### Computed density, mean nearest-neighbour distance and density of states near the Fermi level of selected crystals of three elements

This table collects calculated density, mean nearest-neighbour distance and density of states near the Fermi level for 8 crystals of three elements. The calculations were carried out in the unnamed code with PBEsol. Unlike the other columns, the mean atomic mass comes straight from the formula rather than from the calculations.

| crystal | structure | density (g/cm³) | mean nearest-neighbour distance (Å) | DOS within 0.2 eV of the Fermi level (states/eV per atom) | mean atomic mass (u) |
|---|---|---|---|---|---|
| Ga4Bi3Sb | I4mm | 8.4 | 2.87 | 0.28 | 128.4 |
| NbRuGe2 | I-4m2 | 9.3 | 2.62 | 0.75 | 84.8 |
| ZrTiGe2 | R-3m | 6.5 | 2.61 | 0.27 | 71.1 |
| InBP2 | P-3m1 | 4.8 | 2.35 | 0.34 | 46.9 |
| Zn2Cd3O5 | R-3m | 7.9 | 2.23 | 0.02 | 54.8 |
| TaVS5 | I4mm | 3.0 | 2.21 | 0.58 | 56.0 |
| AlRe2B2 | Cmmm | 13.3 | 2.11 | 0.31 | 84.2 |
| RuWN2 | P3m1 | 11.7 | 2.00 | 0.56 | 78.2 |

I could not find a clear connection between the density of states near the Fermi level and the mean atomic mass in these results.